**Minimum optical phonon frequency and Young's modulus for a set of crystals of three elements**

The table below holds the minimum optical phonon frequency and Young's modulus for 16 crystals of three elements. All values are computed with SevenNet-0 in SevenNet.

| crystal | min. optical phonon at Γ (cm⁻¹) | Young's modulus (GPa) |
|---|---|---|
| ZrHfN2 (P-3m1) | 83.62 | 280.6 |
| Si5SnC6 (P3m1) | 85.64 | 260.5 |
| AlPtMo6 (P-4m2) | 66.37 | 214.8 |
| TaNbO4 (Pmmm) | 48.33 | 188.5 |
| AlCo4Si (P-6m2) | -157.64 | 165.7 |
| Nb2SnO6 (P-3m1) | 13.61 | 161.5 |
| AlFeNi6 (P4/mmm) | 116.41 | 156.7 |
| NbNi6Mo (P-6m2) | 87.70 | 155.3 |
| HfTaSi4 (Pmma) | 37.33 | 135.0 |
| FeCoNi (Imm2) | 141.09 | 117.8 |
| TaNb3Co12 (Pmm2) | 54.75 | 105.6 |
| TiTaW2 (Cmm2) | 45.98 | 85.4 |
| Ti3Co2Mo (Fmm2) | 73.87 | 76.7 |
| Ta2NbAl9 (C2/m) | 66.05 | 74.1 |
| CuAg2Sn (Pm) | 42.49 | 36.5 |
| Ag6Si2B (P-62m) | 17.39 | 15.7 |

The minimum optical phonon frequency is highest for FeCoNi, at 141.09 cm⁻¹, and lowest for AlCo4Si, at -157.64 cm⁻¹. The minimum optical phonon frequency and the Young's modulus do not follow each other in any clear way here. In this table, a negative frequency stands for an imaginary one. An imaginary frequency means that the structure is not stable in this form.